**Crystals of space group Ibam compared by minimum direct gaps**

I run HSE06@PBE calculations in GPAW 26.7.0 for 8 crystals of space group Ibam, and the table shows the resulting minimum direct gaps. Before these calculations, PBEsol serves to relax the crystal structures. The mean atomic mass is taken from the formula, not from the calculations.

| crystal | mean atomic mass (u) | minimum direct gap (eV) |
|---|---|---|
| ZnSiO3 | 28 | 5.61 |
| Na3AgS2 | 40 | 3.66 |
| Li3AuS2 | 47 | 2.60 |
| K2GeAs2 | 60 | 1.61 |
| La2NCl3 | 66 | 4.70 |
| Cs2SiP2 | 71 | 2.38 |
| Ba2ZnAs2 | 98 | 1.32 |
| Ba2ZnSb2 | 117 | 0.95 |

Of all the crystals here, ZnSiO3 comes out with the largest minimum direct gap (5.61 eV), while Ba2ZnSb2 has the smallest (0.95 eV). I see a tendency for the minimum direct gap to be smaller in crystals whose mean atomic mass is higher. La2NCl3 and Li3AuS2 go against this: La2NCl3 has the higher mean atomic mass (66 u against 47 u), yet its minimum direct gap is larger, 4.70 eV against 2.60 eV.